Listed here are 10 films with (010) faces together with their ionisation energy, electron affinity and minimum direct gap, each calculated with PBEsol in Quantum ESPRESSO 7.5.

```json
[
  {"crystal": "TiO2(010)", "crystal structure": "Pbcn", "film": "8.2 Å", "ionisation energy (eV)": 7.2, "electron affinity (eV)": 4.5, "minimum direct gap (eV)": 2.68},
  {"crystal": "YTlBr4(010)", "crystal structure": "Cmmm", "film": "20.9 Å", "ionisation energy (eV)": 6.5, "electron affinity (eV)": 3.6, "minimum direct gap (eV)": 2.84},
  {"crystal": "MgZn2O3(010)", "crystal structure": "Imm2", "film": "19.4 Å", "ionisation energy (eV)": 6.2, "electron affinity (eV)": 4.7, "minimum direct gap (eV)": 1.55},
  {"crystal": "MgZnO2(010)", "crystal structure": "Cm", "film": "6.5 Å", "ionisation energy (eV)": 5.7, "electron affinity (eV)": 3.6, "minimum direct gap (eV)": 2.14},
  {"crystal": "Al2B3P5(010)", "crystal structure": "Cm", "film": "3.4 Å", "ionisation energy (eV)": 5.7, "electron affinity (eV)": 4.2, "minimum direct gap (eV)": 1.59},
  {"crystal": "Ga2AsN(010)", "crystal structure": "Cm", "film": "10.7 Å", "ionisation energy (eV)": 5.3, "electron affinity (eV)": 4.0, "minimum direct gap (eV)": 1.36},
  {"crystal": "Sb4Te3Se3(010)", "crystal structure": "C2/m", "film": "8.3 Å", "ionisation energy (eV)": 4.8, "electron affinity (eV)": 4.2, "minimum direct gap (eV)": 0.74},
  {"crystal": "SiGeSn(010)", "crystal structure": "Cm", "film": "6.2 Å, H-capped", "ionisation energy (eV)": 4.7, "electron affinity (eV)": 3.3, "minimum direct gap (eV)": 1.42},
  {"crystal": "RbKCu2O4(010)", "crystal structure": "Amm2", "film": "7.0 Å", "ionisation energy (eV)": 3.8, "electron affinity (eV)": 3.6, "minimum direct gap (eV)": 0.58},
  {"crystal": "Y2Al4Ga3N9(010)", "crystal structure": "–", "film": "14 Å, Y at the surface", "ionisation energy (eV)": 2.9, "electron affinity (eV)": 1.8, "minimum direct gap (eV)": 1.16}
]
```

Crystals with a higher ionisation energy tend to have a larger minimum direct gap as well. The tendency does not hold for MgZn2O3(010) and MgZnO2(010). Although the ionisation energy of MgZn2O3(010) is higher (6.2 eV, compared with 5.7 eV), its minimum direct gap of 1.55 eV is smaller than the 2.14 eV of MgZnO2(010). YTlBr4(010) shows the largest minimum direct gap, 2.84 eV, whereas RbKCu2O4(010) shows the smallest, 0.58 eV.